## Films that contain magnesium and their calculated ionisation energy, minimum direct gap, electron affinity and mean nearest-neighbour distance

The following table reports calculated ionisation energy, minimum direct gap, electron affinity and mean nearest-neighbour distance for 7 films that contain magnesium. The calculations were made with PBEsol, and VASP 6.6.1 was used throughout.

| crystal | crystal structure | film | ionisation energy (eV) | minimum direct gap (eV) | electron affinity (eV) | mean nearest-neighbour distance (Å) |
|---|---|---|---|---|---|---|
| ScAlMgO4(11-20) | R3m | 6.5 Å | 5.9 | 3.73 | 2.163 | 1.8871 |
| MgZnO2(100) | Pmn2_1 | 8.2 Å | 5.7 | 2.17 | 3.609 | 1.9229 |
| Mg3ZnS4(11-20) | P-6m2 | 8.4 Å | 5.7 | 2.21 | 3.492 | 2.3803 |
| MgCdTe2(110) | I-42d | 6.9 Å | 5.5 | 1.97 | 3.601 | 2.7512 |
| MgGeAs2(110) | I-42d | 8.4 Å | 5.2 | 0.86 | 4.375 | 2.4444 |
| Mg2ZnCdO4(11-20) | R-3m | 7.7 Å | 4.7 | 0.48 | 4.208 | 2.0739 |
| CaMg2Sb2(0001) | P-3m1 | 22.4 Å | 3.9 | 1.64 | 2.879 | 2.8949 |

- As a rule, the ionisation energy and the mean nearest-neighbour distance move in opposite directions in this table, although individual crystals may depart from this.
- Compare MgCdTe2(110) and Mg2ZnCdO4(11-20): the ionisation energy is higher for MgCdTe2(110) (5.5 eV against 4.7 eV), whereas the mean nearest-neighbour distance of MgCdTe2(110) is larger (2.7512 Å against 2.0739 Å). This does not follow the tendency.
- The mean nearest-neighbour distance ranges from 1.8871 Å for ScAlMgO4(11-20) to 2.8949 Å for CaMg2Sb2(0001).